### Crystals that contain indium, calculated density and mean nearest-neighbour distance

For 16 crystals that contain indium, density and mean nearest-neighbour distance were calculated with PET-OMat-S, using UPET. Mean atomic masses come from the formulas, not from the calculations.

```
crystal	structure	density (g/cm³)	mean nearest-neighbour distance (Å)	mean atomic mass (u)
LiInW2O8	P2	7.031	1.92	51.5
Ga3InN4	P-43m	6.176	2.01	47.5
Y2Ga3InN6	P31m	5.513	2.03	48.8
ScInF6	R-3	3.385	2.04	34.2
ScAlIn4N6	P3m1	5.710	2.09	51.3
YSc4InN6	P4mm	5.224	2.23	39.0
Al3Ga2In3P8	Cm	3.701	2.41	50.8
Ga6In6SbAs2P9	Pm	4.632	2.47	69.1
InCo4Bi	P-6m2	10.572	2.50	93.3
In2Ni3Cu3Sb2	Pmm2	8.391	2.52	84.0
Al3In3Sb2AsP3	P31m	4.303	2.56	69.7
InNi2Cu	I4/mmm	9.238	2.62	73.9
InCu2Pd2SnBi2	P3m1	9.667	2.70	123.9
In3Pt3Sn2	Pm	11.171	2.75	145.9
Cs2InAgCl6	Fm-3m	3.842	2.83	70.1
Al3InSb4	Pm-3m	5.621	2.93	85.4
```

Crystals with a higher mean atomic mass mostly have a larger mean nearest-neighbour distance as well. An exception: LiInW2O8 has a higher mean atomic mass than YSc4InN6 (51.5 u against 39.0 u), while its mean nearest-neighbour distance is smaller (1.92 Å against 2.23 Å). For LiInW2O8 and Al3Ga2In3P8 the mean atomic mass is close, 51.5 u and 50.8 u, while the mean nearest-neighbour distance is clearly apart, 1.92 Å and 2.41 Å.